## Point defects in crystals that contain cobalt: density of states near the Fermi level and maximum atomic spin moment

The density of states near the Fermi level and maximum atomic spin moment listed here for 12 point defects in crystals that contain cobalt are calculated values. We obtained them with r2SCAN in GPAW. The crystal structures were relaxed beforehand with a different method, PBEsol.

```
crystal      crystal structure                      defect  DOS within 0.4 eV of the Fermi level (states/eV per atom)  max. spin moment of an atom (μB)
Al4CoCu2Ir                P4mm                      25% Ge                                                      0.335                               0.8
GaCo3                 P6_3/mmc  Li-doped, cell of 24 atoms                                                      0.995                               1.8
TaCo4W                   P-6m2                    12.5% Fe                                                      1.137                               2.5
ZrVCoSi2                 I-4m2                      25% Ge                                                      0.540                               1.2
CoPt                    P4/mmm                    6.25% Ir                                                      0.833                               2.1
Co                         fcc                    12.5% Ni                                                      0.840                               1.9
MnAlCo2                Heusler                    12.5% Ni                                                      0.495                               2.9
GaCo                 CsCl type  Sn-doped, cell of 32 atoms                                                      0.476                               0.7
CoSi                 CsCl type  Cu-doped, cell of 32 atoms                                                      0.233                               0.9
Al5Co2NiCu2               P4mm                      20% Si                                                      0.267                               0.8
AlCo                     P-3m1                    16.7% Sn                                                      0.707                               2.1
Co4WMo                   F-43m                      25% Mn                                                      1.011                               2.3
```

- The highest density of states near the Fermi level here is that of TaCo4W with 12.5% Fe, 1.137 states/eV per atom, and the lowest is that of Cu-doped CoSi, 0.233 states/eV per atom.
- Across the table, a higher density of states near the Fermi level tends to go with a larger maximum atomic spin moment.
- Compare Li-doped GaCo3 with MnAlCo2 with 12.5% Ni. Although Li-doped GaCo3 has the higher density of states near the Fermi level (0.995 states/eV per atom, against 0.495 states/eV per atom), its maximum atomic spin moment of 1.8 μB is smaller than the 2.9 μB of MnAlCo2 with 12.5% Ni.
- If you separate the 4 crystals that contain aluminium from the others, their mean density of states near the Fermi level is 0.451 states/eV per atom, against 0.758 states/eV per atom for the remainder.